### Effective hole mass, minimum direct gap and effective electron mass for crystals of space group C2

The following table contains calculated effective hole mass, minimum direct gap and effective electron mass for 11 crystals of space group C2. All calculations used r2SCAN and were run in VASP.

| crystal | hole mass (mₑ) | minimum direct gap (eV) | electron mass (mₑ) |
|---|---|---|---|
| Si3GeO8 | 2.4 | 5.6 | 0.579 |
| Lu3Y3Ta2O14 | 1.8 | 4.1 | 1.211 |
| Y3Ta2Al3O14 | 2.5 | 4.0 | 1.827 |
| Al4N3F3 | 2.0 | 4.0 | 0.380 |
| ZnGe2SnO7 | 2.3 | 3.0 | 0.276 |
| SiS2 | 1.5 | 2.8 | 0.639 |
| CdGe2SnO7 | 2.3 | 2.7 | 0.268 |
| AlGa3Ag4S8 | 0.6 | 1.8 | 0.196 |
| Al2B3Sb5 | 0.2 | 1.5 | 0.301 |
| Sc6GaInN8 | 0.6 | 1.4 | 0.449 |
| CdAg2SiSe2S2 | 1.0 | 1.2 | 0.170 |

There is a broad tendency for the minimum direct gap to increase with the effective hole mass: entries with a larger effective hole mass mostly show a larger minimum direct gap. A comparison of ZnGe2SnO7 and Lu3Y3Ta2O14 runs against this tendency. ZnGe2SnO7 has the larger effective hole mass of the two (2.3 mₑ against 1.8 mₑ), while its minimum direct gap (3.0 eV) is smaller than that of Lu3Y3Ta2O14 (4.1 eV). Taking the 5 entries that contain oxygen separately, we obtain a mean minimum direct gap of 3.9 eV, against 2.1 eV for the rest of the table.